The following table presents the density and Debye temperature of 10 crystals that contain lanthanum, as calculated with PET-OMat-S using UPET.

```
crystal     structure  density (g/cm³)  elastic Debye temperature (K)
LaMnCoGe2       I-4m2              7.3                          329.6
LaVMo2           P2/m              7.9                          238.9
La3Al2FeO9     P4/mmm              6.6                          611.0
La5As4P          Immm              5.8                          270.6
LaGe2BiO6        R-3m              5.2                          290.3
La2TiVO6        Fm-3m              6.3                          451.3
LiLa2ZnIn2      P-6m2              6.0                          180.6
La2CuPd        P4/mmm              7.5                          147.4
La2TiGaO6      P4/mmm              6.7                          479.7
LaPdSb2        P4/nmm              7.8                          200.9
```

No evident connection between the density and the Debye temperature can be discerned in these data. The 4 crystals that contain oxygen have a mean Debye temperature of 458.1 K, while the remaining crystals have a mean of 228.0 K. The highest Debye temperature in the table belongs to La3Al2FeO9, with 611.0 K. The lowest Debye temperature is that of La2CuPd, with 147.4 K.